## Computed elastic constant C11, elastic constant C33 and bulk modulus for crystals that contain iron

The table below lists the elastic constant C11, elastic constant C33 and bulk modulus of 14 crystals that contain iron, all calculated with SevenNet-l3i5 in SevenNet.

| crystal | structure | C11 (GPa) | C33 (GPa) | bulk modulus (GPa) |
|---|---|---|---|---|
| MnFe2 | CdI2 type | 334 | 413.9 | 185.19 |
| GaFe6Sn | P-6m2 | 190 | 216.2 | 130.26 |
| Ta2MnFe | P4/mmm | 277 | 287.4 | 221.63 |
| TiFe2BiO6 | R3 | 225 | 155.5 | 130.74 |
| Fe2SbP | P-6m2 | 168 | 191.7 | 147.76 |
| MnFe6Co | P4/mmm | 306 | 117.4 | 125.91 |
| MnFeCo6 | P4/mmm | 217 | 231.5 | 181.88 |
| FeCo2Ni | P4/mmm | 668 | 665.5 | 461.88 |
| FeW3B8 | P3m1 | 476 | 605.4 | 325.16 |
| LaFeSO2 | P4/mmm | 229 | 124.5 | 105.47 |
| Fe3Co4Ni | P-6m2 | 281 | 301.5 | 183.03 |
| FePd | R-3m | 277 | 198.1 | 185.75 |
| CrFeCu2Sb2 | P4mm | 117 | 187.9 | 98.32 |
| FeNi3Si4 | R3 | 250 | 271.2 | 210.46 |

The table spans bulk modulus values from 98.32 GPa for CrFeCu2Sb2 up to 461.88 GPa for FeCo2Ni. There is a general tendency for the elastic constant C33 to be higher in crystals whose bulk modulus is higher. Counterexample: Ta2MnFe, bulk modulus 221.63 GPa, elastic constant C33 287.4 GPa, against MnFe2, bulk modulus 185.19 GPa, elastic constant C33 413.9 GPa. The bulk modulus is higher for Ta2MnFe, the elastic constant C33 lower. A mean bulk modulus of 285.12 GPa applies to the 3 crystals that contain nickel, against 167.10 GPa for all other entries.